## Crystals that contain gold: formation energy, mean nearest-neighbour distance and density

The table below lists formation energy, mean nearest-neighbour distance and density for 16 crystals that contain gold. All values are calculated, using PBE+D3(BJ) in VASP.

| crystal | structure | formation energy (eV/atom) | mean nearest-neighbour distance (Å) | density (g/cm³) |
|---|---|---|---|---|
| Ba2AlAuCl8 | P4mm | −1.665 | 2.6496 | 4.031 |
| LuAuH2F2 | R3m | −1.502 | 2.0138 | 7.812 |
| ScAuBr4 | C2/m | −1.236 | 2.6816 | 5.305 |
| ScAuI4 | C2/m | −1.018 | 2.8913 | 5.962 |
| AlAuBr4 | Cmmm | −0.759 | 2.5507 | 5.482 |
| GaAuCl4 | Cmmm | −0.675 | 2.4299 | 4.735 |
| Li2AuSn | F-43m | −0.596 | 2.7761 | 8.307 |
| AlAuSeS | R3m | −0.426 | 2.3314 | 6.033 |
| AuBiO2 | P3m1 | −0.353 | 2.2323 | 10.204 |
| Cd2Au2O5 | P-3m1 | −0.222 | 2.2576 | 9.884 |
| AuBr | P4_2/ncm | −0.179 | 2.4848 | 8.422 |
| Au2IBr | I4_1md | −0.162 | 2.4752 | 8.091 |
| InCdAu2Sn | P-6m2 | −0.159 | 2.8041 | 10.737 |
| CuAu3Sb4 | P2/m | −0.011 | 2.7406 | 10.670 |
| AuSbPBr | P3m1 | 0.036 | 2.4985 | 7.040 |
| Cu2Au2O5 | P-3m1 | 0.083 | 2.1478 | 9.901 |

For formation energy, Cu2Au2O5 is at the top with 0.083 eV/atom. Ba2AlAuCl8 is at the bottom with −1.665 eV/atom. If you sort by formation energy, the density mostly rises along with it. A higher formation energy tends to mean a higher density. AuBiO2 and AuSbPBr are a counterexample. With 0.036 eV/atom against −0.353 eV/atom, AuSbPBr has the higher formation energy. But its density is lower: 7.040 g/cm³, against 10.204 g/cm³ for AuBiO2. The mean formation energy is −0.950 eV/atom for the 3 crystals that contain aluminium. For all others it is −0.461 eV/atom.